Values of density and lattice parameter a for crystals with the Heusler structure

Here 12 crystals with the Heusler structure are listed with density and lattice parameter a. These values were calculated in MACE 0.3.16 with MACE-MPA-0. No calculation enters the mean atomic mass. It is fixed by the composition.

<table>
<tr><th>crystal</th><th>density (g/cm³)</th><th>mean atomic mass (u)</th><th>a (Å)</th></tr>
<tr><td>TiFe2C</td><td>7.55</td><td>42.89</td><td>5.323</td></tr>
<tr><td>MnGaCo2</td><td>8.50</td><td>60.63</td><td>5.743</td></tr>
<tr><td>AlCu2W</td><td>10.46</td><td>84.48</td><td>5.988</td></tr>
<tr><td>MnNi2Sn</td><td>8.66</td><td>72.76</td><td>6.067</td></tr>
<tr><td>Al2PtIr</td><td>12.96</td><td>110.32</td><td>6.093</td></tr>
<tr><td>MnGaPt2</td><td>14.15</td><td>128.71</td><td>6.229</td></tr>
<tr><td>InNi2Sn</td><td>9.19</td><td>87.73</td><td>6.329</td></tr>
<tr><td>MnPd2Sb</td><td>9.52</td><td>97.38</td><td>6.477</td></tr>
<tr><td>LiMg2Zn</td><td>2.79</td><td>30.23</td><td>6.606</td></tr>
<tr><td>LiIn2Pd</td><td>7.83</td><td>85.75</td><td>6.626</td></tr>
<tr><td>Cd2AgAu</td><td>11.37</td><td>132.41</td><td>6.763</td></tr>
<tr><td>Li2LuIn</td><td>6.49</td><td>75.92</td><td>6.774</td></tr>
</table>

The table shows a tendency. As the mean atomic mass grows, the density mostly grows as well. One exception is InNi2Sn. Its mean atomic mass of 87.73 u exceeds the 84.48 u of AlCu2W. Its density, 9.19 g/cm³, is nevertheless lower than the 10.46 g/cm³ of AlCu2W. InNi2Sn is less dense than AlCu2W despite its heavier atoms. The reason is the volume per atom. It is 15.85 Å³ for InNi2Sn and 13.42 Å³ for AlCu2W. Density equals the mean atomic mass divided by this volume. The 3 crystals that contain lithium have a mean density of 5.70 g/cm³. For the others the mean is 10.26 g/cm³. At 14.15 g/cm³, MnGaPt2 has the highest density in the table. At the other end stands LiMg2Zn, with 2.79 g/cm³.